## Crystals that contain manganese and their density, mean nearest-neighbour distance and maximum atomic spin moment

Below, 8 crystals that contain manganese are listed together with their density, mean nearest-neighbour distance and maximum atomic spin moment. All values were computed in VASP 6.6.1 with SCAN+rVV10.

```
crystal    structure  density (g/cm³)  mean nearest-neighbour distance (Å)  max. spin moment of an atom (μB)
SrMnTeO6        P312             5.07                                1.970                             2.712
MnAu3     Cu3Au type            16.25                                2.858                             4.330
MnO         wurtzite             4.39                                2.056                             4.495
SrMnSO6         P312             4.32                                1.781                             2.679
MnAg3     Cu3Au type             9.47                                2.863                             4.307
MnCu3     Cu3Au type             8.36                                2.584                             4.007
MnPt3     Cu3Au type            18.51                                2.728                             4.017
SrMnWO6         P312             5.91                                1.964                             2.728
```

- Mean nearest-neighbour distance and density are positively correlated in this set: crystals whose mean nearest-neighbour distance is larger mostly have a higher density.
- The trend does not hold for MnO and SrMnWO6. Although the mean nearest-neighbour distance of MnO, 2.056 Å, is larger than that of SrMnWO6, 1.964 Å, the density of MnO (4.39 g/cm³) is lower than that of SrMnWO6 (5.91 g/cm³).
- The density increases steadily along the series MnCu3 8.36 g/cm³, MnAg3 9.47 g/cm³, MnAu3 16.25 g/cm³, which descends one group of the periodic table.